I computed the mean nearest-neighbour distance, density of states near the Fermi level and net spin moment per atom of 7 films with (110) faces at the PBEsol level with GPAW, and the table below summarizes the values.

| crystal | crystal structure | film | mean nearest-neighbour distance (Å) | DOS within 0.2 eV of the Fermi level (states/eV per atom) | net moment per atom (μB) |
|---|---|---|---|---|---|
| MnTe(110) | – | 10 Å, Mn at the surface | 2.7195 | 0.775 | 2.158 |
| TaMn2Al(110) | Heusler | 6.3 Å | 2.5402 | 0.941 | 0.836 |
| Mn2AlW(110) | Heusler | 8.3 Å | 2.4876 | 0.841 | 0.489 |
| NiRh2(110) | – | 8 Å, Ni at the surface | 2.4787 | 1.694 | 0.399 |
| Hf2Fe3Co5(110) | – | 10 Å, Hf at the surface | 2.4038 | 0.675 | 1.313 |
| Ga6Co4Cu5(110) | – | 10 Å, Co at the surface | 2.3631 | 0.906 | 0.428 |
| AlFeCoNi(110) | P4mm | 4.1 Å | 2.3524 | 0.664 | 1.054 |

- There is a general tendency for the net spin moment per atom to be smaller when the density of states near the Fermi level is higher.
- For MnTe(110) and AlFeCoNi(110), the trend is reversed: MnTe(110) has the higher density of states near the Fermi level of the two (0.775 states/eV per atom and 0.664 states/eV per atom), but the net spin moment per atom of MnTe(110) (2.158 μB) is larger than that of AlFeCoNi(110) (1.054 μB).
- The lowest density of states near the Fermi level in this set is that of AlFeCoNi(110) (0.664 states/eV per atom), and the highest is that of NiRh2(110) (1.694 states/eV per atom).